### A table of films with (001) faces with their surface energy, electron affinity and minimum direct gap

The following table gives the calculated surface energy, electron affinity and minimum direct gap for each of 19 films with (001) faces. All values were obtained with PBEsol in VASP.

```json
[
  {"crystal": "SrF2(001)", "crystal structure": "Pnma", "film": "11.1 Å", "surface energy (J/m²)": 0.548, "electron affinity (eV)": 1.03, "minimum direct gap (eV)": 6.29},
  {"crystal": "BaO(001)", "crystal structure": "rock salt", "film": "8.4 Å", "surface energy (J/m²)": 0.408, "electron affinity (eV)": 1.07, "minimum direct gap (eV)": 2.21},
  {"crystal": "SrCO3(001)", "crystal structure": "Pnma", "film": "4.2 Å", "surface energy (J/m²)": 0.585, "electron affinity (eV)": 1.16, "minimum direct gap (eV)": 3.86},
  {"crystal": "ZrHfO4(001)", "crystal structure": "P2_1", "film": "10.5 Å", "surface energy (J/m²)": 2.622, "electron affinity (eV)": 1.48, "minimum direct gap (eV)": 2.34},
  {"crystal": "NaTaO3(001)", "crystal structure": "Pnma", "film": "5.5 Å", "surface energy (J/m²)": 1.025, "electron affinity (eV)": 2.61, "minimum direct gap (eV)": 3.57},
  {"crystal": "Mg4ZnO5(001)", "crystal structure": "Immm", "film": "22.4 Å", "surface energy (J/m²)": 2.333, "electron affinity (eV)": 2.73, "minimum direct gap (eV)": 1.91},
  {"crystal": "ZrSiO4(001)", "crystal structure": "I4_1/a", "film": "7.8 Å", "surface energy (J/m²)": 1.089, "electron affinity (eV)": 3.27, "minimum direct gap (eV)": 4.26},
  {"crystal": "Sc2GaN3(001)", "crystal structure": "I4/mmm", "film": "19.7 Å", "surface energy (J/m²)": 1.076, "electron affinity (eV)": 3.32, "minimum direct gap (eV)": 0.19},
  {"crystal": "HfTiO4(001)", "crystal structure": "C2/m", "film": "6.5 Å", "surface energy (J/m²)": 0.615, "electron affinity (eV)": 3.44, "minimum direct gap (eV)": 3.40},
  {"crystal": "PbS(001)", "crystal structure": "rock salt", "film": "14.6 Å", "surface energy (J/m²)": 0.277, "electron affinity (eV)": 3.63, "minimum direct gap (eV)": 0.65},
  {"crystal": "ZnP2(001)", "crystal structure": "P4_32_12", "film": "18.4 Å", "surface energy (J/m²)": 0.600, "electron affinity (eV)": 3.64, "minimum direct gap (eV)": 1.66},
  {"crystal": "Na4SnS4(001)", "crystal structure": "P-42_1c", "film": "10.4 Å", "surface energy (J/m²)": 0.394, "electron affinity (eV)": 3.80, "minimum direct gap (eV)": 2.12},
  {"crystal": "LuNbO4(001)", "crystal structure": "P2/c", "film": "10.4 Å", "surface energy (J/m²)": 1.044, "electron affinity (eV)": 3.94, "minimum direct gap (eV)": 3.36},
  {"crystal": "HfO2(001)", "crystal structure": "Pbca", "film": "10.1 Å", "surface energy (J/m²)": 1.840, "electron affinity (eV)": 3.95, "minimum direct gap (eV)": 3.41},
  {"crystal": "Zr2N2O(001)", "crystal structure": "Pnma", "film": "16.8 Å", "surface energy (J/m²)": 2.155, "electron affinity (eV)": 4.09, "minimum direct gap (eV)": 0.86},
  {"crystal": "AgCl(001)", "crystal structure": "rock salt", "film": "21.8 Å", "surface energy (J/m²)": 0.197, "electron affinity (eV)": 4.54, "minimum direct gap (eV)": 2.19},
  {"crystal": "TiO2(001)", "crystal structure": "I4_1/amd", "film": "12.0 Å", "surface energy (J/m²)": 1.190, "electron affinity (eV)": 4.83, "minimum direct gap (eV)": 1.77},
  {"crystal": "MgZn2O3(001)", "crystal structure": "Immm", "film": "13.5 Å", "surface energy (J/m²)": 1.730, "electron affinity (eV)": 4.91, "minimum direct gap (eV)": 0.88},
  {"crystal": "ZnSnO3(001)", "crystal structure": "C2/m", "film": "15.1 Å", "surface energy (J/m²)": 0.923, "electron affinity (eV)": 6.02, "minimum direct gap (eV)": 1.74}
]
```

No consistent connection between the electron affinity and the surface energy can be discerned in these data. Grouping the table, we obtain a mean surface energy of 1.955 J/m² for the 3 crystals that contain zirconium and of 0.924 J/m² for all others. The surface energy ranges from 0.197 J/m² for AgCl(001) to 2.622 J/m² for ZrHfO4(001).